Films that contain magnesium: surface energy, band gap and mean nearest-neighbour distance

Below are 7 films that contain magnesium with their surface energy, band gap and mean nearest-neighbour distance. Each value was calculated in SIESTA with PBE+D3.

```
crystal	crystal structure	film	surface energy (J/m²)	band gap (eV)	mean nearest-neighbour distance (Å)
MgO(001)	rock salt	4.2 Å	1.363	3.7	2.1181
Mg2Zn3Te5(010)	R3m	4.4 Å	0.384	2.8	2.6727
MgZnTe2(11-20)	P3m1	6.6 Å	0.440	2.6	2.6851
MgZnSe2(11-20)	R3m	8.3 Å	0.623	2.5	2.4788
MgZn3CdSe5(11-20)	R3m	8.2 Å	0.542	2.1	2.4787
MgPbO2(100)	P4/nmm	4.8 Å	1.507	0.0	2.0748
MgZnO2(010)	Cmmm	11.8 Å	3.485	0.0	1.9430
```

The surface energy is highest for MgZnO2(010) and lowest for Mg2Zn3Te5(010). The values are 3.485 J/m² and 0.384 J/m². Sorting by mean nearest-neighbour distance roughly reverses the order by surface energy. Crystals with a larger mean nearest-neighbour distance mostly have a lower surface energy. Compare MgZnTe2(11-20) and Mg2Zn3Te5(010). MgZnTe2(11-20) has the larger mean nearest-neighbour distance, 2.6851 Å against 2.6727 Å. But its surface energy is higher, 0.440 J/m² against 0.384 J/m². Mean surface energy: 2.118 J/m² for the 3 crystals that contain oxygen, 0.497 J/m² for the others.